## Comparison of crystals of space group C2 that contain oxygen by effective electron mass and mean nearest-neighbour distance

We calculated the effective electron mass and mean nearest-neighbour distance for 8 crystals of space group C2 that contain oxygen using PBE in the unnamed plane-wave code, and the results are gathered in the table.

| crystal | electron mass (mₑ) | mean nearest-neighbour distance (Å) |
|---|---|---|
| Si4GeC3O16 | 0.8 | 1.48 |
| Si2SnCO8 | 0.7 | 1.56 |
| ScAlSi2O7 | 1.7 | 1.70 |
| ZnSi2SnO7 | 0.4 | 1.71 |
| ScGaSi2O7 | 0.6 | 1.71 |
| ScInSi2O7 | 0.5 | 1.73 |
| Ge2SnO6 | 0.4 | 1.79 |
| Sn3Se2O4 | 0.3 | 2.10 |

The largest effective electron mass in the table belongs to ScAlSi2O7, at 1.7 mₑ. At the other end, Sn3Se2O4 has the smallest effective electron mass, at 0.3 mₑ. Crystals with a larger mean nearest-neighbour distance tend to have a smaller effective electron mass, though the trend has exceptions.

ScInSi2O7 runs against this trend. Its mean nearest-neighbour distance is larger than that of ZnSi2SnO7 (1.73 Å against 1.71 Å), yet its effective electron mass is larger (0.5 mₑ against 0.4 mₑ). The mean nearest-neighbour distance barely separates ScAlSi2O7 from ZnSi2SnO7, 1.70 Å against 1.71 Å, while the effective electron mass does: 1.7 mₑ for ScAlSi2O7 and 0.4 mₑ for ZnSi2SnO7.